For 10 crystals of three elements, the table gives the density of states near the Fermi level and degree of spin polarisation near the Fermi level as calculated in VASP 6.6.1 at the PBEsol level.

```
crystal            DOS within 0.2 eV of the Fermi level (states/eV per atom)  degree of spin polarisation (%)
CoRu3Mo3 (R3m)                                                           1.2                               12
Mn2Ni5Pt (Pmmm)                                                          1.1                               14
TiNbCo2 (P4/mmm)                                                         1.3                               17
MnFe2Pt5 (I4/mmm)                                                        0.9                               18
Mn5FeGe2 (Amm2)                                                          0.8                               23
Mn2PF (R-3m)                                                             0.7                               30
Fe3PdPt (P4mm)                                                           0.7                               34
FePdB2 (Imma)                                                            0.5                               48
TiMnCo2 (Heusler)                                                        0.5                               50
FeNi2Pt (Pmm2)                                                           1.0                               59
```

There is a tendency for the degree of spin polarisation near the Fermi level to be lower when the density of states near the Fermi level is higher. FeNi2Pt and Mn2PF go against this tendency. FeNi2Pt has the higher density of states near the Fermi level (1.0 states/eV per atom against 0.7 states/eV per atom), yet its degree of spin polarisation near the Fermi level is higher: 59 % against 30 %.